This table summarizes calculated values of elastic constant C33 and minimum optical phonon frequency for 8 crystals of space group R3m. Each value comes from PBEsol, as implemented in VASP.

| crystal | C33 (GPa) | min. optical phonon at Γ (cm⁻¹) |
|---|---|---|
| ScInN2 | 228 | 106.33 |
| AlGa3SbP3 | 147 | 75.84 |
| Al5As4P | 146 | 51.34 |
| Zn3HgSeS3 | 119 | 41.61 |
| Ga2In3As3P2 | 127 | 35.32 |
| Ga5Sb3P2 | 128 | 35.09 |
| Mg2Cd2HgS5 | 93 | 24.04 |
| Mg2BeCd2Te5 | 75 | 21.42 |

On the whole, the elastic constant C33 is higher where the minimum optical phonon frequency is higher, although the trend is not strict. Among the departures from this tendency is Zn3HgSeS3. Its minimum optical phonon frequency of 41.61 cm⁻¹ exceeds the 35.09 cm⁻¹ of Ga5Sb3P2, whereas its elastic constant C33 (119 GPa) is lower than the 128 GPa found for Ga5Sb3P2. The highest elastic constant C33 in the table belongs to ScInN2 (228 GPa), and the lowest to Mg2BeCd2Te5 (75 GPa).